**Point defects in crystals that contain silicon: calculated density of states near the Fermi level, change in volume per atom and distance to the site's neighbours**

This table gives the density of states near the Fermi level, change in volume per atom and distance to the site's neighbours of 16 point defects in crystals that contain silicon. Every value was computed with r2SCAN using VASP 6.6.1.

```
crystal,crystal structure,defect,DOS within 0.4 eV of the Fermi level (states/eV per atom),change in volume (%),mean distance to neighbours (Å)
Nb3Si,Pm-3n,"Ga-doped, cell of 32 atoms",1.024,0.5,2.89
Ta2Si,I4/mcm,25% Sn,0.550,5.3,2.75
ZrSi,Pnma,"25% Nb, −0.75% biaxial strain in the (010) plane",0.369,-1.9,2.74
ZrTiPd2Si4,Pm,12.5% Ge,0.411,1.5,2.73
ZrTiSi2,Pmc2_1,12.5% Hf,0.345,-0.3,2.71
Si5Sn3,P3m1,"Mg-doped, cell of 32 atoms",0.120,1.1,2.68
PdPtSiGe,Pm,25% Ga,0.241,-0.7,2.67
Hf2TiIrSi4,Pm,25% Zr,0.437,0.6,2.67
PdPt3Si2Ge2,Pm,12.5% Ga,0.239,-0.3,2.65
Pt4SiGe,Cmmm,"In-doped, cell of 24 atoms",0.275,2.1,2.65
WSi2,I4/mmm,25% Ga,0.278,3.0,2.65
LaIrSi3,I4mm,"Al-doped, cell of 25 atoms",0.288,0.7,2.63
NiPdSi,P-62m,16.7% Ge,0.263,1.2,2.53
Si4GeSn2C5,P3m1,25% Bi,0.055,17.9,2.26
Si3C,R-3m,"B-doped, cell of 32 atoms",0.099,1.0,2.05
Si4Ge3C,P-43m,25% Al,0.253,1.6,2.05
```

Crystals that contain carbon, 3 in all, reach a mean distance to the site's neighbours of 2.12 Å. The remaining ones come to 2.69 Å. Sorting by density of states near the Fermi level shows a tendency: the higher the density of states near the Fermi level, the larger the distance to the site's neighbours, with some departures. Consider Al-doped LaIrSi3 and Mg-doped Si5Sn3. Although the density of states near the Fermi level of Al-doped LaIrSi3 is higher (0.288 states/eV per atom against 0.120 states/eV per atom), its distance to the site's neighbours is smaller: 2.63 Å against 2.68 Å.